### Calculated volume per atom and formation energy of crystals of space group P3m1

We calculated the volume per atom and formation energy of 16 crystals of space group P3m1. The calculations used PBE+D3(BJ) and were run in VASP 6.6.1. The mean atomic mass comes from the formula, not from the calculations.

\begin{tabular}{lrrr}
\hline
crystal & volume per atom (Å³) & formation energy (eV/atom) & mean atomic mass (u) \\
\hline
NbV2ReS8 & 17.1 & -0.88 & 53 \\
Hf2TaSeS5 & 20.9 & -1.44 & 86 \\
Bi5SbTe6 & 33.2 & -0.18 & 161 \\
Cd4TeSe2S & 29.2 & -0.50 & 96 \\
MgCdSeS & 25.3 & -0.98 & 62 \\
ZrHfNbS6 & 20.5 & -1.46 & 62 \\
V2WMoS8 & 16.9 & -0.98 & 53 \\
TiTeS & 21.9 & -1.08 & 69 \\
AlIn2Te2S2 & 27.3 & -0.41 & 82 \\
Hf3TeSe3S2 & 23.9 & -1.36 & 107 \\
TaWMo2S8 & 17.7 & -1.02 & 68 \\
Cu2PBr & 18.6 & -0.06 & 59 \\
Pt2SeS3 & 19.1 & -0.41 & 94 \\
TaBiI & 26.4 & 0.05 & 172 \\
HfTiSeS3 & 20.9 & -1.46 & 67 \\
Zr4HfTa3S16 & 20.4 & -1.44 & 67 \\
\hline
\end{tabular}

Crystals with a higher mean atomic mass mostly have a larger volume per atom as well. Pt2SeS3 and MgCdSeS go against this. Pt2SeS3 has a higher mean atomic mass (94 u against 62 u), yet its volume per atom is smaller (19.1 Å³ against 25.3 Å³). At the top of the range in volume per atom is Bi5SbTe6, with 33.2 Å³. At the bottom is V2WMoS8, with 16.9 Å³. The 5 crystals that contain tellurium have a mean volume per atom of 27.1 Å³. The others have a mean of 20.3 Å³.